Change in volume per atom, density of states near the Fermi level and distance to the site's neighbours of point defects in crystals that contain antimony: Calculated Values

This table covers 12 point defects in crystals that contain antimony. Their change in volume per atom, density of states near the Fermi level and distance to the site's neighbours come from HSE06 calculations run in the unnamed plane-wave code.

| crystal | crystal structure | defect | change in volume (%) | DOS within 0.4 eV of the Fermi level (states/eV per atom) | mean distance to neighbours (Å) |
|---|---|---|---|---|---|
| CuSn2Sb3 | Cc | Ge-doped, cell of 36 atoms | -1.07 | 0.1 | 2.699 |
| Ti2SbP | P6_3/mmc | Ge-doped, cell of 32 atoms | -1.07 | 0.4 | 2.704 |
| Cu3SbS4 | I-42m | 6.25% N | -3.06 | 0.2 | 1.975 |
| In7Sb2As5 | C2/m | S-doped, cell of 28 atoms | -1.55 | 0.4 | 2.837 |
| ScPd6Sb | P4/mmm | As-doped, cell of 32 atoms | -0.81 | 0.3 | 2.802 |
| AuSnSb | P2_13 | S-doped, cell of 24 atoms | -1.08 | 0.3 | 2.662 |
| MnRu2Sb | Heusler | Fe-doped, cell of 32 atoms | -0.31 | 0.3 | 2.648 |
| Sb | R-3m | Co-doped, cell of 32 atoms | -3.21 | 0.2 | 2.743 |
| ZrHfSbAs | P6_3mc | Nb-doped, cell of 32 atoms | -0.74 | 0.2 | 2.769 |
| Cu3SbSe4 | I-42m | 16.7% Pb | 9.82 | 0.2 | 2.900 |
| BaZnPdSb2 | P4/nmm | Pb-doped, cell of 30 atoms | 0.39 | 0.2 | 2.833 |
| InSb | Cmcm | Ti-doped, cell of 24 atoms | -2.99 | 0.3 | 3.070 |

Of all entries, Ti-doped InSb reaches the largest distance to the site's neighbours (3.070 Å) and Cu3SbS4 with 6.25% N the smallest (1.975 Å). Sorting by the distance to the site's neighbours leaves the change in volume per atom without a clear pattern. Averaged over the 3 crystals that contain copper, the distance to the site's neighbours is 2.525 Å, against 2.785 Å for the rest.